**Overview of ionisation energy and band gap in films that contain germanium**

This page collects the ionisation energy and band gap of 9 films that contain germanium, as calculated with optB86b-vdW in VASP. Structures were not relaxed in these runs but taken from a prior relaxation with r2SCAN.

```
crystal            crystal structure             film  ionisation energy (eV)  band gap (eV)
CaGaGeH(11-20)                  P3m1            4.2 Å                    4.18            0.6
Si3GeSn2(100)                   Imm2  8.2 Å, H-capped                    4.54            0.6
Ge3Sn(11-20)                     R3m  8.3 Å, H-capped                    4.54            0.7
GeSn2Te2Se(11-20)               P3m1            4.3 Å                    4.84            0.9
Si2GeSnC2(010)                    Cm            6.9 Å                    4.88            0.2
Si3Ge(100)                    Pmn2_1  7.8 Å, H-capped                    4.96            1.7
SiGeSn(11-20)                   P3m1  4.2 Å, H-capped                    5.04            1.8
Ge2SiN4(010)                  P2_1/m            6.0 Å                    6.32            1.4
Ge2N2O(110)                   Cmc2_1           19.7 Å                    6.70            2.2
```

In this set, CaGaGeH(11-20) has the lowest ionisation energy, at 4.18 eV, and Ge2N2O(110) the highest ionisation energy, at 6.70 eV. Crystals with a larger band gap mostly show a higher ionisation energy as well, with some exceptions. This does not hold for Ge3Sn(11-20) and Si2GeSnC2(010). The band gap of Ge3Sn(11-20) is larger (0.7 eV against 0.2 eV), but its ionisation energy of 4.54 eV is lower than the 4.88 eV of Si2GeSnC2(010). Taking only the 5 crystals that contain tin, the mean ionisation energy is 4.77 eV. For the others it is 5.54 eV.